The table lists 8 crystals that contain germanium with their volume per atom, Debye temperature and longitudinal speed of sound. All values come from MACE-MPA-0 calculations run in MACE 0.3.16.

| crystal | structure | volume per atom (Å³) | elastic Debye temperature (K) | longitudinal speed of sound (km/s) |
|---|---|---|---|---|
| NiPt3Si3Ge | Pm | 14.9 | 330.0 | 4.809 |
| TiTaSi2Ge2 | F222 | 15.2 | 515.9 | 6.464 |
| CoNiGe4 | R-3m | 15.5 | 318.0 | 4.953 |
| Na4GeO3 | Cc | 16.0 | 363.4 | 4.946 |
| BaSrCu2Ge6 | Amm2 | 21.4 | 220.2 | 3.643 |
| Si2Ge2SnPb | Cm | 26.6 | 215.7 | 3.802 |
| NbGe2Sn | P-4m2 | 27.7 | 99.1 | 3.439 |
| GeSn7 | Cm | 33.9 | 174.5 | 3.317 |

Put the volume per atom next to the Debye temperature. Where the volume per atom is larger, the Debye temperature is mostly lower. Not every pair follows this. For TiTaSi2Ge2, the volume per atom is 15.2 Å³, above the 14.9 Å³ of NiPt3Si3Ge. But the Debye temperature of TiTaSi2Ge2 is 515.9 K, which is higher than the 330.0 K of NiPt3Si3Ge. Group the crystals. The 3 that contain tin have a mean volume per atom of 29.4 Å³. The remaining ones have a mean of 16.6 Å³.